Bulk modulus, shear modulus and density for a set of crystals of space group Imm2 that contain nitrogen

This table holds calculated values of the bulk modulus, shear modulus and density for 12 crystals of space group Imm2 that contain nitrogen. All calculations used SevenNet-0 and were run in SevenNet 0.13.0.

\begin{tabular}{lrrr}
\hline
crystal & bulk modulus (GPa) & shear modulus (GPa) & density (g/cm³) \\
\hline
GaIn2As2N & 51.9 & 17.2 & 5.7 \\
AlGa2P2N & 83.2 & 33.9 & 3.9 \\
ZrNbCrN3 & 281.5 & 64.2 & 7.1 \\
YScGaN3 & 187.7 & 65.4 & 5.6 \\
YInN2 & 154.9 & 78.8 & 6.9 \\
YScInN3 & 165.8 & 79.7 & 6.1 \\
HfTiCrN3 & 261.3 & 84.4 & 8.7 \\
TaNb3N4 & 304.6 & 93.8 & 9.8 \\
Ti2Mo2CN & 207.0 & 97.3 & 6.8 \\
TaMoN2 & 318.5 & 105.4 & 11.7 \\
HfTi2CN2 & 264.2 & 136.3 & 8.2 \\
Ti4TaCN4 & 284.4 & 137.9 & 7.4 \\
\hline
\end{tabular}

The bulk modulus ranges from 51.9 GPa for GaIn2As2N to 318.5 GPa for TaMoN2. In most cases, the crystal with the higher density also has the higher bulk modulus.

An example that does not fit is YInN2, whose density (6.9 g/cm³) is higher than that of YScGaN3 (5.6 g/cm³), although its bulk modulus (154.9 GPa) is lower than that of YScGaN3 (187.7 GPa). Likewise, HfTiCrN3 has a higher density than ZrNbCrN3, at 8.7 g/cm³ compared with 7.1 g/cm³, and still its bulk modulus is lower, with 261.3 GPa for HfTiCrN3 against 281.5 GPa for ZrNbCrN3.